Calculated mean nearest-neighbour distance and formation energy for crystals of four elements

This brief covers 17 crystals of four elements. Their mean nearest-neighbour distance and formation energy were calculated with PBE, run in Quantum ESPRESSO 7.5. Unlike the other columns, the mean atomic mass comes from the formula alone.

```
crystal     structure  mean nearest-neighbour distance (Å)  formation energy (eV/atom)  mean atomic mass (u)
SnPb3Te2S2     P4/mmm                                 3.12                     -0.3712                   132
SnPbTeS        P4/mmm                                 3.11                     -0.3446                   121
CdHgSeS           R3m                                 2.62                     -0.3961                   106
AlSbAsP           R3m                                 2.53                     -0.0882                    64
YScInN3          Cmcm                                 2.29                     -1.0545                    48
Ba2ZrSnO6       Fm-3m                                 2.27                     -2.7498                    58
Zr3Hf2MoN6         Cm                                 2.24                     -1.4542                    68
K2TaBiO6        Fm-3m                                 2.19                     -1.8190                    56
CdGeSbN          P3m1                                 2.18                      0.2707                    80
ZrHfPb2O6        P4mm                                 2.15                     -2.5142                    78
Sr3FeWO7         I4mm                                 2.10                     -2.3778                    51
TiRu2BiO6          R3                                 2.03                     -1.3513                    55
SrTiAl2O6      P4/mmm                                 1.98                     -2.5804                    29
AlGa6InN8       P-42m                                 1.96                     -0.4900                    42
Li4FeCuO4        P2/m                                 1.94                     -1.4153                    21
LiTi2SbO6          R3                                 1.92                     -2.4118                    32
Nb2AsPO10       P-4m2                                 1.66                     -2.1551                    32
```

Values of mean nearest-neighbour distance range from 1.66 Å for Nb2AsPO10 to 3.12 Å for SnPb3Te2S2. Where the mean nearest-neighbour distance is larger, the mean atomic mass is mostly higher too.

YScInN3 and ZrHfPb2O6 run against this: YScInN3 has the larger mean nearest-neighbour distance (2.29 Å against 2.15 Å), yet its mean atomic mass is lower, 48 u against 78 u. Similarly, AlSbAsP has a larger mean nearest-neighbour distance than CdGeSbN, at 2.53 Å compared with 2.18 Å, while its mean atomic mass is lower, at 64 u compared with 80 u.